**Table of minimum optical phonon frequency, effective electron mass, effective hole mass and density for crystals that contain scandium**

For 9 crystals that contain scandium, the table gives the minimum optical phonon frequency, effective electron mass, effective hole mass and density calculated with PBEsol in the unnamed code.

| crystal | min. optical phonon at Γ (cm⁻¹) | electron mass (mₑ) | hole mass (mₑ) | density (g/cm³) |
|---|---|---|---|---|
| Sc3Al2GaN6 (C2/m) | 82.92 | 0.23 | 0.27 | 4.702 |
| Sc3Al2InN6 (C2/m) | −144.71 | 0.27 | 0.29 | 5.082 |
| ScAlAsN (P3m1) | 134.57 | 0.85 | 0.30 | 3.756 |
| YSc2AlN4 (Cm) | 178.52 | 0.25 | 0.47 | 4.778 |
| Sc2AlInN4 (R-3m) | 117.96 | 0.52 | 0.63 | 5.529 |
| Sc2SeS2 (I-4m2) | 34.48 | 0.25 | 1.17 | 3.290 |
| Sc2GaInO6 (P-6m2) | −135.00 | 0.39 | 1.18 | 5.160 |
| Ba3Sc2O6 (I4/mmm) | 67.57 | 1.09 | 1.37 | 5.524 |
| LuScTa2O8 (I-4m2) | −30.77 | 1.17 | 1.48 | 7.316 |

Of all entries, LuScTa2O8 has the largest effective electron mass, at 1.17 mₑ, and Sc3Al2GaN6 the smallest, at 0.23 mₑ. In most cases, the crystals whose effective electron mass is larger also have a larger effective hole mass. Not every pair follows this. For ScAlAsN, the effective electron mass is larger than for Sc2SeS2 (0.85 mₑ against 0.25 mₑ), but the effective hole mass is smaller (0.30 mₑ against 1.17 mₑ).

In the phonon table, negative frequencies stand for imaginary ones, which indicates that the structure is not stable in this form. These results do not establish that all of the crystals can be made, and some exist only on paper.